The table below lists the change in volume per atom and distance to the site's neighbours of 9 point defects in crystals that contain zinc, all calculated with PET-OMat-S in UPET.

```
crystal     crystal structure                      defect  change in volume (%)  mean distance to neighbours (Å)
Cs2MgZnF6               Fm-3m  Sb-doped, cell of 40 atoms                  3.57                             2.26
Zn4CdSe5                  R3m   I-doped, cell of 30 atoms                  2.13                             2.95
Zn2CdS3                    R3   P-doped, cell of 24 atoms                  0.77                             2.36
ZnGeSb2                 P-4m2  Hg-doped, cell of 32 atoms                  0.74                             3.04
MgZn5O6                    Cm  Ga-doped, cell of 36 atoms                  0.59                             1.91
ZnO                  P4_2/mnm                    6.25% Cu                 -0.17                             2.01
Mg2ZnCd3O6                 Cm  Ag-doped, cell of 24 atoms                 -1.18                             2.22
Y2ZnSe4                spinel                    12.5% Zr                 -1.24                             2.74
ZnSnSb2                 I-42d  Ga-doped, cell of 32 atoms                 -1.59                             2.70
```

The distance to the site's neighbours ranges from 1.91 Å for Ga-doped MgZn5O6 up to 3.04 Å for Hg-doped ZnGeSb2. In this table the change in volume per atom and the distance to the site's neighbours show no clear relation to each other. If you separate out the 3 crystals that contain oxygen, their mean distance to the site's neighbours is 2.05 Å, compared with 2.67 Å for the rest.